The table below collects the mean nearest-neighbour distance, density and formation energy for 19 crystals that contain silver. Every value comes from an r2SCAN calculation carried out in VASP 6.6.1.

\begin{tabular}{lrrr}
\hline
crystal & mean nearest-neighbour distance (Å) & density (g/cm³) & formation energy (eV/atom) \\
\hline
AgBiO2 (R-3m) & 2.141 & 7.9 & -0.69 \\
CuAgSb2S4 (Pmn2\_1) & 2.378 & 5.0 & -0.28 \\
Ag2O (antifluorite) & 2.471 & 8.3 & 0.08 \\
BaAg2GeSe3S (Cm) & 2.508 & 5.5 & -0.87 \\
Al2NiAg (P-6m2) & 2.531 & 6.4 & -0.26 \\
TlAgS2 (I-42d) & 2.548 & 6.1 & -0.23 \\
Al8CuAg3 (C222) & 2.609 & 5.0 & 0.04 \\
Ag6AsPTe8 (Pm) & 2.632 & 6.0 & -0.01 \\
NiCu2Ag3Sn2 (Pmm2) & 2.715 & 9.5 & 0.09 \\
Zn3Ag3Sn2 (Pm) & 2.736 & 8.3 & 0.09 \\
NaAgCl2 (P4/nmm) & 2.774 & 3.9 & -1.36 \\
In5AgAu4 (Pm) & 2.794 & 11.2 & -0.17 \\
AgPtW3Mo3 (Pmmm) & 2.797 & 15.1 & 0.25 \\
Ag3Bi2AsSe6 (P-3m1) & 2.850 & 7.5 & -0.23 \\
Ag2AuSb (P3m1) & 2.913 & 11.2 & 0.16 \\
InAgSb2 (P-6m2) & 2.937 & 7.3 & 0.07 \\
AgAuBi8 (C222) & 2.954 & 10.9 & 0.11 \\
Ag2AuBi (F-43m) & 2.998 & 12.4 & 0.14 \\
Cs2InAgI6 (Fm-3m) & 3.206 & 4.9 & -1.18 \\
\hline
\end{tabular}

The formation energy ranges from -1.36 eV/atom for NaAgCl2 up to 0.25 eV/atom for AgPtW3Mo3. As a rule, though not without exceptions, the crystals whose formation energy is higher are also those whose density is higher. An example that runs the other way is Al8CuAg3, whose formation energy of 0.04 eV/atom is higher than the -0.69 eV/atom of AgBiO2, while its density, 5.0 g/cm³, is lower than the 7.9 g/cm³ found for AgBiO2.